Here 14 crystals that contain strontium are set out with their elastic constant C11 and elastic constant C13. None of these figures is measured: each was computed with r2SCAN in VASP.

| crystal | structure | C11 (GPa) | C13 (GPa) |
|---|---|---|---|
| SrHg2 | P6/mmm | 80 | 22 |
| K5Sr2P3 | I4/mmm | 41 | 12 |
| SrAuO2 | P4/mmm | 296 | 31 |
| SrCdO2 | P4/mmm | 186 | 64 |
| SrMg2P2 | P-3m1 | 120 | 28 |
| SrPd2O6 | P-31m | 184 | 67 |
| SrMgSi | P4/nmm | 101 | 29 |
| SrNiO2 | P4/mmm | 114 | 59 |
| SrAlSnH | P3m1 | 119 | 18 |
| SrC2 | I4/mmm | 91 | 15 |
| SrAlSiH | P3m1 | 151 | 22 |
| Sr2Ti2O5 | P4/mmm | 319 | 75 |
| SrMg2Bi2 | P-3m1 | 73 | 19 |
| SrPb2 | CdI2 type | 64 | 24 |

Crystals with a higher elastic constant C11 tend, on the whole, to have a higher elastic constant C13 as well. This does not hold for every pair. Although the elastic constant C11 of SrAlSnH (119 GPa) is higher than that of SrPb2 (64 GPa), the elastic constant C13 of SrAlSnH is lower: 18 GPa against 24 GPa. Of all the crystals listed, Sr2Ti2O5 has the highest elastic constant C11 (319 GPa) and K5Sr2P3 the lowest (41 GPa). If we group together the 5 crystals that contain oxygen, their elastic constants C11 average 220 GPa. The other crystals average 93 GPa.